## Maximum shift of a host atom and defect formation energy for vanadium vacancies in crystals that contain silicon

The table lists maximum shift of a host atom and defect formation energy for 6 vanadium vacancies in crystals that contain silicon, calculated with PET-OMat-S in UPET 0.3.1.

```
crystal    crystal structure                                      defect  max. shift of a host atom (Å)  defect formation energy (eV)
TiVSi4                  P2/c                 V vacancy, cell of 23 atoms                           0.12                           3.5
VNiSi           half-Heusler                 V vacancy, cell of 23 atoms                           0.07                           0.6
V3Si                   Pm-3n                 V vacancy, cell of 31 atoms                           0.11                           1.8
HfV2Si               Heusler                 V vacancy, cell of 31 atoms                           0.25                           0.3
TiVSi2Ge2               F222                 V vacancy, cell of 35 atoms                           0.11                           2.8
V5Si3               P6_3/mcm  V vacancy (15-fold site), cell of 31 atoms                           0.23                           2.7
```

In this table, defect formation energy and maximum shift of a host atom show no clear relation. The highest defect formation energy belongs to the V vacancy in TiVSi4 (3.5 eV), the lowest to the V vacancy in HfV2Si (0.3 eV). The defects are neutral. Their energies are for atoms exchanged with the pure elements.